**Crystals of space group Pm-3m: calculated volume per atom and density**

The table below lists the volume per atom and density of 12 crystals of space group Pm-3m, calculated with PET-OMAD-S in UPET. Unlike the other columns, the mean atomic mass requires no calculation, as it is fixed by the formula.

```
crystal  volume per atom (Å³)  mean atomic mass (u)  density (g/cm³)
Cs3NaI4                51.550                   116             3.74
Rb4I3Br                46.581                   100             3.58
Rb4I3Cl                45.709                    95             3.44
Rb4I3F                 44.241                    93             3.48
Ca4Te3S                29.059                    72             4.11
Sr4S3O                 24.554                    58             3.91
Li4HI3                 23.316                    51             3.65
Sn4AsP3                21.528                    80             6.20
Sr4SO3                 19.720                    54             4.53
Lu3ZrS4                18.491                    93             8.36
Hf3NbN4                11.155                    86            12.74
Al3InN4                 9.597                    31             5.45
```

Cs3NaI4 tops the table for volume per atom with 51.550 Å³, while Al3InN4 comes last with 9.597 Å³. On the whole, the volume per atom tends to fall as the density rises. Compare Cs3NaI4 with Rb4I3F: the former has the higher density, at 3.74 g/cm³ against 3.48 g/cm³, but its volume per atom of 51.550 Å³ is larger than the 44.241 Å³ of Rb4I3F. Although the atoms of Cs3NaI4 take up more room than those of Rb4I3F, Cs3NaI4 has the higher density, because its mean atomic mass of 116 u exceeds the 93 u of Rb4I3F. Ca4Te3S and Li4HI3 provide a further counter-example. The density is higher for Ca4Te3S than for Li4HI3, at 4.11 g/cm³ and 3.65 g/cm³ respectively, whereas the volume per atom of Ca4Te3S (29.059 Å³) is larger than that of Li4HI3 (23.316 Å³). Since the atoms of Ca4Te3S are heavier on average (72 u against 51 u for Li4HI3), Ca4Te3S ends up denser than Li4HI3, even with the larger volume per atom. For Rb4I3Br, the density is 3.58 g/cm³ and the volume per atom 46.581 Å³. For Li4HI3, the figures are 3.65 g/cm³ and 23.316 Å³, so a similar density comes with a clearly different volume per atom.